The 20 point defects in crystals that contain iodine in the following table are characterised by their distance to the site's neighbours and change in volume per atom, each value being the result of a calculation with MACE-MPA-0+D3(BJ) in MACE.

```
crystal      crystal structure                                                                 defect  mean distance to neighbours (Å)  change in volume (%)
HgIBr                    P-4m2                                                                 25% Te                           2.7101                   2.2
CdHgI2Br2                P-4m2                                             Te-doped, cell of 24 atoms                           2.7738                   1.9
CdHgI4                   P-4m2                                                               6.25% Te                           2.7569                   1.3
Cs2SnI5Br                 I4mm                                             Sb-doped, cell of 36 atoms                           2.9713                   1.0
ZrI2Cl2                   P2/c                                             Br-doped, cell of 30 atoms                           2.7500                   0.5
LiIO3                     P6_3                                                                16.7% N                           2.1338                  -0.2
Sb2SeSI2                P2_1/m                                             Ti-doped, cell of 24 atoms                           2.3680                  -0.3
SbSeI                     Pnma                                                               8.33% Te                           2.9089                  -0.3
Sr2IN                     R-3m                                              O-doped, cell of 28 atoms                           2.6637                  -0.4
BiTeI                   P6_3mc                                             Se-doped, cell of 24 atoms                           2.9397                  -0.4
CdI2                    P6_3mc                                             Se-doped, cell of 24 atoms                           2.6971                  -0.6
BiSI                      Pnma                                             Te-doped, cell of 24 atoms                           3.0954                  -0.8
SbSI                      Pnma                                             Te-doped, cell of 24 atoms                           2.9502                  -1.0
Cd2Hg2I5Cl3               Pmm2                                             Al-doped, cell of 24 atoms                           2.5598                  -1.0
TiIN                      Pmmn                                             Se-doped, cell of 24 atoms                           2.5142                  -1.4
Bi2TeI                    R-3m                       25% Pb, −1.6% biaxial strain in the (0001) plane                           3.2758                  -1.4
AuI                   P4_2/ncm                          25% Te, +3% biaxial strain in the (001) plane                           2.5556                  -1.5
MnPbI4                    R-3m                                             Cl-doped, cell of 24 atoms                           2.6642                  -1.5
PbI2                 CdI2 type  Sb-doped, −0.75% biaxial strain in the (0001) plane, cell of 27 atoms                           3.0619                  -1.8
RbKIBr                  P4/mmm                                                                 25% Ba                           3.3735                  -3.1
```

The largest change in volume per atom in the table belongs to HgIBr with 25% Te and the smallest to RbKIBr with 25% Ba, the two values being 2.2 % and -3.1 %. In this table the distance to the site's neighbours does not follow the change in volume per atom in any evident manner. A mean change in volume per atom of 1.1 % is found for the 4 crystals that contain mercury, and of -0.8 % for the rest.